The table holds 9 crystals of space group P3m1 that contain nitrogen with their lattice parameter a, elastic constant C13 and elastic constant C33, all calculated with PET-MAD-S 1.6 using UPET 0.3.1.

```
crystal,a (Å),C13 (GPa),C33 (GPa)
Al3SbAsN,3.80,52,183.1
Y3Sc2InN6,3.35,78,345.4
TaNbN,3.07,174,380.1
Ti2MoCN2,3.02,198,412.4
Ga3SbN4,3.21,39,203.7
Sc3AlIn2N6,3.47,115,178.2
Y3Al2InN6,3.53,111,204.1
In2BAs2N,3.71,61,196.3
NbVN2,3.14,192,345.4
```

The lattice parameter a of Al3SbAsN, 3.80 Å, is the largest lattice parameter a here, while that of Ti2MoCN2, 3.02 Å, is the smallest lattice parameter a. As a rough rule, a higher elastic constant C33 comes with a smaller lattice parameter a in these crystals. Compare In2BAs2N and Sc3AlIn2N6. The elastic constant C33 of In2BAs2N is higher (196.3 GPa against 178.2 GPa), and still its lattice parameter a is larger (3.71 Å against 3.47 Å). The 3 crystals that contain aluminium have a mean lattice parameter a of 3.60 Å, the others one of 3.25 Å.